**Crystals of three elements: minimum direct gaps**

Here are 11 crystals of three elements with their minimum direct gaps. The values come from PBE+D3 calculations run in GPAW 26.7.0. All structures come from an earlier relaxation with PBE. The mean atomic mass column isn't a calculated result. It follows directly from the formula.

```
crystal   structure  mean atomic mass (u)  minimum direct gap (eV)
In5AsP4        Imm2                    77                    0.189
Cs2SnI6       Fm-3m                   127                    0.258
AlIn3N4          Pm                    53                    0.293
AlInAs2       P-4m2                    73                    0.496
CdSnO3         C2/m                    56                    0.755
Ga3InP4          Pm                    56                    0.938
KInSe2        I-42d                    78                    1.401
LiAg3Cl4      P-43m                    59                    1.945
AlGaO3         C2/m                    29                    3.091
Si3GeO8        P2/m                    24                    3.526
CaCdF4         Pmmn                    38                    4.166
```

CaCdF4 has the largest minimum direct gap in the table at 4.166 eV, and In5AsP4 the smallest at 0.189 eV. Crystals with a higher mean atomic mass mostly have a smaller minimum direct gap, though not in every case. This does not hold for KInSe2 and AlIn3N4, though: the mean atomic mass of KInSe2 is higher (78 u compared with 53 u), yet its minimum direct gap is larger than that of AlIn3N4 (1.401 eV compared with 0.293 eV). Mean minimum direct gap: 0.663 eV for the 5 crystals that contain indium, 2.290 eV for all others.